Elastic constant C33, transverse speed of sound and formation energy across crystals that contain titanium

What follows are the calculated elastic constant C33, transverse speed of sound and formation energy of 11 crystals that contain titanium. The method was PET-OMat-S, and the program was UPET. Computing a crystal's properties does not show that it can be made. Several of these crystals exist only on paper.

```
crystal	C33 (GPa)	transverse speed of sound (km/s)	formation energy (eV/atom)
Hf2TiVMo8 (P-4m2)	257	2.42	0.0129
TiTaNb2Ni8 (R3m)	322	3.02	-0.2382
Ti2AlCu (P4mm)	151	3.30	-0.2423
TiFePdSi2 (I-4m2)	293	3.04	-0.4620
Ti3Co3Si2Ge (P-62m)	249	3.73	-0.7120
Ti2SnP (P6_3/mmc)	178	2.98	-0.8189
Ti2Pt2SiGe (R3m)	267	2.60	-0.9134
TiTaCrN3 (P3m1)	333	3.51	-1.0525
Ti2NbN3 (P-3m1)	397	4.55	-1.4993
Ti4NbN5 (I4/m)	549	5.05	-1.6133
HfTi2N3 (I4/mmm)	489	4.19	-1.7835
```

At the top of the elastic constant C33 scale sits Ti4NbN5, with 549 GPa. At the bottom sits Ti2AlCu, with 151 GPa. In most cases, the crystals with the higher formation energy show the lower elastic constant C33. Compare TiTaNb2Ni8 with Ti2SnP. The formation energy is −0.2382 eV/atom for TiTaNb2Ni8 and −0.8189 eV/atom for Ti2SnP. The elastic constant C33 is 322 GPa for TiTaNb2Ni8 and 178 GPa for Ti2SnP. So TiTaNb2Ni8 has the higher formation energy but the higher elastic constant C33. Hf2TiVMo8 and Ti2AlCu likewise do not fit. The formation energy of Hf2TiVMo8 (0.0129 eV/atom) is higher than that of Ti2AlCu (−0.2423 eV/atom). The elastic constant C33 of Hf2TiVMo8 (257 GPa) is nevertheless higher than that of Ti2AlCu (151 GPa). The formation energy of TiTaNb2Ni8 is −0.2382 eV/atom, and that of Ti2AlCu is −0.2423 eV/atom. These are nearly the same. The elastic constant C33, 322 GPa against 151 GPa, is clearly not.